Listed below are density and effective electron mass of 13 crystals of space group R3m that contain germanium. All values were calculated with PBEsol using Quantum ESPRESSO 7.5.

| crystal | density (g/cm³) | electron mass (mₑ) |
|---|---|---|
| GePbTeSe | 7.415 | 0.137 |
| Hf2GeN4 | 9.438 | 0.162 |
| Si5Ge9 | 4.346 | 0.251 |
| Si13Ge | 2.571 | 0.258 |
| Si7Ge | 2.749 | 0.264 |
| Si3Ge | 3.159 | 0.264 |
| Si4Ge | 2.996 | 0.265 |
| Si3Ge5 | 4.288 | 0.266 |
| Si2GeN4 | 4.975 | 0.369 |
| Ge2SiN4 | 5.793 | 0.369 |
| HfGeO3 | 7.119 | 0.617 |
| ZrHfGe2O6 | 6.075 | 0.689 |
| Hf4NiPt3Ge4 | 12.411 | 1.088 |

The density is highest for Hf4NiPt3Ge4 and lowest for Si13Ge. Across these crystals, density and effective electron mass appear unrelated. The density averages 3.860 g/cm³ among the 8 crystals that contain silicon and 8.492 g/cm³ among the rest.